# Calculated band gaps for crystals that contain indium

Calculated values of band gaps follow for 10 crystals that contain indium. Method: PBEsol+D3(BJ). Program: GPAW. Structures were not relaxed in these runs. They had been relaxed earlier with PBEsol. Mean atomic mass comes from the chemical formula, not from the calculations.

```
crystal	structure	mean atomic mass (u)	band gap (eV)
Al3InAs3P	Pm	56	1.038
Ga2In2SbAs3	Cm	89	0.000
GaInSbAs	Pm	95	0.000
Al3InAs3P	Cm	56	1.311
AlGa2In2P5	Cm	55	1.405
In3AsP2	P3m1	80	0.169
AlIn4As5	Cm	86	0.000
Ga5InN6	Cm	46	1.317
InAs	zinc blende	95	0.000
Al2InSbN4	Pm	43	0.205
```

The trend is negative. Crystals whose mean atomic mass is higher usually show a smaller band gap. Compare Al3InAs3P (Cm) and Al2InSbN4. Mean atomic mass: 56 u and 43 u. Band gap: 1.311 eV and 0.205 eV. So Al3InAs3P (Cm) has the higher mean atomic mass but the larger band gap. The 4 crystals that contain phosphorus have a mean band gap of 0.981 eV. The others average 0.254 eV. Not every crystal here is known to be possible to make. Some exist only on paper. Calculations of this kind do not settle that.